### Crystals of two elements: minimum direct gap and electronic permittivity

The table lists minimum direct gap and electronic permittivity for 7 crystals of two elements, calculated with PBE in the unnamed code. The mean atomic mass follows directly from the composition and was not calculated.

| crystal | structure | mean atomic mass (u) | minimum direct gap (eV) | electronic relative permittivity |
|---|---|---|---|---|
| CaO | rock salt | 28.0 | 4.03 | 3.8 |
| RbI | rock salt | 106.2 | 3.78 | 2.7 |
| ZnF2 | P4_2/mnm | 34.5 | 3.53 | 2.6 |
| CaS | rock salt | 36.1 | 3.18 | 5.0 |
| Ge3N4 | P31c | 39.1 | 1.98 | 5.3 |
| Ge3N4 | P6_3/m | 39.1 | 1.82 | 5.3 |
| AgI | wurtzite | 117.4 | 1.37 | 5.0 |

A smaller minimum direct gap is mostly found in crystals whose electronic permittivity is higher. An exception: CaO has a higher electronic permittivity than ZnF2 (3.8 against 2.6), while its minimum direct gap is larger (4.03 eV against 3.53 eV).